The table below gives the elastic constant C44, elastic constant C12, density and elastic constant C33 of 13 crystals of two elements. All values were calculated with SevenNet-l3i5 in SevenNet 0.13.0.

```
crystal          C44 (GPa)  C12 (GPa)  density (g/cm³)  C33 (GPa)
ZrPb3 (I4/mmm)        6.39         80             10.8      79.96
WO3 (P6/mmm)         51.74         88              6.1     537.62
Ga2Ru (P4/mmm)       39.57         45              7.8     241.18
CuCl (wurtzite)       8.60         46              4.2      71.44
Fe2Ni (I4/mmm)      115.35         91              8.2     220.80
Au8Sn (I4/mmm)        0.24        116             16.6     126.32
Ca3In2 (P4/mbm)      19.06         22              3.6      30.93
GePb (wurtzite)       4.37         30              7.0      36.30
Cu7Au (P-6m2)        32.57        148             10.5     225.19
CuBr (wurtzite)       8.58         43              5.2      68.00
Zr3C (P6_322)        37.32         57              6.1     138.99
AuPt (R-3m)          27.95        162             19.4     253.59
TiCu (R-3m)          33.16        103              6.2     145.90
```

The elastic constant C44 ranges from 0.24 GPa for Au8Sn to 115.35 GPa for Fe2Ni. In most cases, the crystals with a higher elastic constant C33 are also those with a higher elastic constant C44. Compare Au8Sn with Ca3In2. The elastic constant C33 of Au8Sn is higher (126.32 GPa against 30.93 GPa), while its elastic constant C44 is lower (0.24 GPa against 19.06 GPa), contrary to the tendency. With an elastic constant C33 of 220.80 GPa for Fe2Ni and 225.19 GPa for Cu7Au, the two are almost equal in elastic constant C33. Their elastic constant C44, however, differs clearly: 115.35 GPa against 32.57 GPa.